I calculated the maximum shift of a host atom and density of states near the Fermi level of 6 lanthanum interstitials with PBEsol in the unnamed code, and the table below lists the results.

| crystal | crystal structure | defect | max. shift of a host atom (Å) | DOS within 0.4 eV of the Fermi level (states/eV per atom) |
|---|---|---|---|---|
| La2BiTe | I4_1/amd | La interstitial, cell of 33 atoms | 0.3 | 0.6 |
| LaPt2Si2 | I4/mmm | La interstitial, cell of 26 atoms | 1.6 | 0.4 |
| LaCuAuGe2 | I-4m2 | La interstitial, cell of 26 atoms | 2.5 | 0.3 |
| LaSn3 | Cu3Au type | La interstitial, cell of 33 atoms | 0.6 | 0.5 |
| LaPb3 | P4/mmm | La interstitial, +1% biaxial strain in the (001) plane, cell of 33 atoms | 0.6 | 0.6 |
| LaFeSi | P4/nmm | La interstitial, cell of 25 atoms | 0.4 | 0.7 |

I see the density of states near the Fermi level and the maximum shift of a host atom moving in opposite directions in most cases: a crystal with a higher density of states near the Fermi level usually has a smaller maximum shift of a host atom. The La interstitial in LaFeSi does not fit this: its density of states near the Fermi level is higher than that of the La interstitial in La2BiTe (0.7 states/eV per atom against 0.6 states/eV per atom), yet its maximum shift of a host atom is larger (0.4 Å against 0.3 Å). The highest density of states near the Fermi level here belongs to the La interstitial in LaFeSi, at 0.7 states/eV per atom. At the other end is the La interstitial in LaCuAuGe2, with 0.3 states/eV per atom.